Here we collect calculated values of the density of states near the Fermi level, distance to the site's neighbours and change in volume per atom for 9 point defects in crystals that contain zirconium. Every value comes from r2SCAN calculations run in VASP.

```
crystal     crystal structure                      defect  DOS within 0.4 eV of the Fermi level (states/eV per atom)  mean distance to neighbours (Å)  change in volume (%)
ZrAl3                  I4/mmm                    3.33% Zn                                                       0.26                           2.9092                -0.126
ZrHfTi2Si8                 Pm  Ag-doped, cell of 24 atoms                                                       0.25                           2.8068                 3.048
ZrInFeCo                F-43m                      25% Ta                                                       0.68                           2.6154                -1.531
ZrMo2             cubic Laves  Mn-doped, cell of 24 atoms                                                       0.60                           2.6129                -1.324
ZrN                 NiAs type                     5.56% P                                                       0.26                           2.4423                 2.889
ZrHf4N5                I4/mmm                       10% O                                                       0.31                           2.2869                -0.055
Zr2Hf5N7                 R-3m                     4.76% C                                                       0.29                           2.2546                 0.390
Zr2HfN3                 P-3m1  Ti-doped, cell of 24 atoms                                                       0.32                           2.2340                -1.183
ZrTiC2                   R-3m                       25% W                                                       0.23                           2.1960                -0.597
```

Of the crystals listed, Ag-doped ZrHfTi2Si8 has the largest change in volume per atom (3.048 %) and ZrInFeCo with 25% Ta the smallest (-1.531 %). The density of states near the Fermi level and the change in volume per atom tend to move in opposite directions: a higher density of states near the Fermi level mostly goes with a smaller change in volume per atom. The trend does not hold for Zr2Hf5N7 with 4.76% C and ZrTiC2 with 25% W. Although the density of states near the Fermi level of Zr2Hf5N7 with 4.76% C is higher (0.29 states/eV per atom against 0.23 states/eV per atom), its change in volume per atom of 0.390 % is larger than the -0.597 % of ZrTiC2 with 25% W.